What follows is a set of 11 crystals that contain oxygen, with the elastic constant C33, Poisson's ratio and Young's modulus of each worked out by calculation with PET-OMAD-S+D3(BJ) in UPET 0.3.1.

```
crystal    structure  C33 (GPa)  Poisson's ratio  Young's modulus (GPa)
Si3GeO8          R-3      567.3            0.226                    511
GeO2        P4_2/mnm      541.2            0.279                    312
GeO2          rutile      540.3            0.271                    324
NaTaO3        P4/mbm      498.6            0.198                    270
GeSn3O8          R-3      414.7            0.281                    289
ZrO2        P4_2/nmc      322.0            0.294                    237
HfO2        P4_2/nmc      321.3            0.307                    228
GaBiSO6         P312      210.8            0.309                    191
GaWBiO6         P312      158.2            0.310                    160
Li2NbBiO6         R3      147.9            0.233                    126
Li2BiSbO6         R3       99.0            0.325                     83
```

The Young's modulus and the elastic constant C33 move together for most of these crystals, a higher Young's modulus generally coming with a higher elastic constant C33. The comparison of GeO2 (rutile) with GeO2 (P4_2/mnm) goes against the trend. With 324 GPa to 312 GPa, GeO2 (rutile) has the higher Young's modulus, but with 540.3 GPa to 541.2 GPa, its elastic constant C33 is the lower of the two. For Young's modulus, Si3GeO8 sits at the upper end of the table with 511 GPa and Li2BiSbO6 at the lower end with 83 GPa. Among the 4 crystals that contain germanium, the mean Young's modulus comes to 359 GPa, whereas the other crystals average 185 GPa.